### Point defects in crystals that contain tellurium compared by outward shift of the neighbours, defect formation energy and maximum shift of a host atom

The rows hold 13 point defects in crystals that contain tellurium. Their outward shift of the neighbours, defect formation energy and maximum shift of a host atom are calculated values, obtained with SevenNet-l3i5+D3(BJ) in SevenNet 0.13.0.

```
crystal      crystal structure                                                       defect  mean outward shift of neighbours (Å)  defect formation energy (eV)  max. shift of a host atom (Å)
Zn2TeSe                    R3m                                 Se vacancy, cell of 27 atoms                                 −0.09                          3.35                           0.98
CdTe                  wurtzite                                 Te vacancy, cell of 35 atoms                                 −0.61                          2.43                           0.96
ZnCd2TeSe2                  Cm         Se vacancy (next to 2 Cd and 2 Zn), cell of 35 atoms                                 −0.07                          2.73                           0.80
Al4TeSe2S                 P3m1                                 Te vacancy, cell of 31 atoms                                 −0.39                          1.52                           0.39
Ga3InTe2Se2               P3m1                   Te vacancy (site 1 of 2), cell of 31 atoms                                 −0.36                          2.17                           0.38
ZnCdTeSe                   R3m                          Zn-on-Te antisite, cell of 28 atoms                                 −0.20                          2.43                           0.32
Mo2TeS3                   P3m1                    S vacancy (site 3 of 3), cell of 23 atoms                                  0.16                          3.20                           0.31
GaIn3Te2Se2               P3m1           Ga-on-Te antisite (next to 3 In), cell of 32 atoms                                 −0.29                          1.54                           0.30
BiSbTe2                   P3m1                   Bi vacancy (site 1 of 3), cell of 35 atoms                                 −0.08                          1.22                           0.16
Bi2Te2Se                  R-3m                          Se-on-Bi antisite, cell of 35 atoms                                 −0.07                          0.99                           0.15
BiSbTe2Se                   Cm  Te-on-Bi antisite (next to 1 Se and 5 Te), cell of 30 atoms                                 −0.03                          0.63                           0.13
Sb6Te5Se4                   Cm            Se-on-Te antisite (site 5 of 5), cell of 30 atoms                                 −0.09                         −0.38                           0.11
Ga2TeSe                 P6_3mc                          Se-on-Te antisite, cell of 32 atoms                                 −0.07                         −0.59                           0.07
```

No crystal in the table exceeds the Se vacancy in Zn2TeSe in maximum shift of a host atom, at 0.98 Å. None falls below the Se-on-Te antisite in Ga2TeSe, at 0.07 Å. Crystals with a higher defect formation energy tend to have a larger maximum shift of a host atom. One exception is the S vacancy in Mo2TeS3. Its defect formation energy is higher than that of the Te vacancy in Al4TeSe2S, 3.20 eV against 1.52 eV. Yet its maximum shift of a host atom is smaller, 0.31 Å against 0.39 Å. The crystals that contain zinc, 3 of them, have a mean maximum shift of a host atom of 0.70 Å. For those that do not, it is 0.30 Å. Neutral defects only. Each energy assumes atoms are exchanged with the pure elements.